Formation energy, minimum direct gap, density and volume per atom were calculated for 8 crystals of four elements with r2SCAN in VASP 6.6.1 and are collected below.

| crystal | structure | formation energy (eV/atom) | minimum direct gap (eV) | density (g/cm³) | volume per atom (Å³) |
|---|---|---|---|---|---|
| Mg2ZrTiO6 | I4mm | -3.05 | 3.64 | 3.50 | 13.5 |
| MgSc4ZnO8 | F-43m | -3.41 | 4.18 | 3.93 | 12.0 |
| La2ScAlS6 | P4/mmm | -1.86 | 1.62 | 4.14 | 21.7 |
| Tl2GeSnCl6 | Pm | -1.10 | 3.41 | 4.47 | 30.2 |
| Zr3SiGe2N8 | Pm | -1.01 | 2.43 | 4.61 | 14.4 |
| Li2TaNbO6 | Fm-3m | -2.74 | 2.42 | 5.24 | 12.2 |
| CdGeTeS | R3m | -0.28 | 0.93 | 5.62 | 25.4 |
| HfTi2Pb3O9 | P4/mmm | -2.66 | 1.96 | 9.03 | 12.7 |

Where the volume per atom is larger, the formation energy is mostly higher too. Exception: Mg2ZrTiO6 has the larger volume per atom (13.5 Å³ vs 12.2 Å³ for Li2TaNbO6), but its formation energy is lower (-3.05 eV/atom vs -2.74 eV/atom). The 4 crystals that contain oxygen average 12.6 Å³ in volume per atom. The others average 22.9 Å³. Whether every crystal listed here can be synthesized is not settled by calculations of this kind, and some are known only on paper.